Each of the 12 crystals of space group P3m1 in the table was calculated with PBEsol in VASP 6.6.1, and the columns give the resulting elastic constant C44, Debye temperature, maximum zone-centre phonon frequency without LO shift and elastic constant C11.

```
crystal	C44 (GPa)	elastic Debye temperature (K)	max. phonon at Γ, no LO shift (cm⁻¹)	C11 (GPa)
MgHg2Te2S	12	152	346	65
AlIn2Bi3	14	155	270	62
ScGaAsP	7	211	358	91
Ga2BiAs	22	218	240	85
MgZnBeTe3	16	225	469	77
CuInS2	13	228	356	113
BaTiS3	35	284	406	98
LaCeO3	63	330	412	213
InB2AsP2	28	393	707	145
Be3CdSeS3	32	419	633	128
Si2Ge	53	498	485	173
HfNbCN	127	577	726	557
```

As a tendency, the Debye temperature grows with the maximum zone-centre phonon frequency without LO shift across these crystals. Compare MgHg2Te2S and Ga2BiAs: the maximum zone-centre phonon frequency without LO shift is 346 cm⁻¹ for MgHg2Te2S and 240 cm⁻¹ for Ga2BiAs, yet the Debye temperature of MgHg2Te2S, 152 K, is lower than that of Ga2BiAs, 218 K. MgZnBeTe3 and BaTiS3 also break the tendency: MgZnBeTe3 has the higher maximum zone-centre phonon frequency without LO shift, 469 cm⁻¹ compared with 406 cm⁻¹, while its Debye temperature of 225 K is lower than the 284 K of BaTiS3.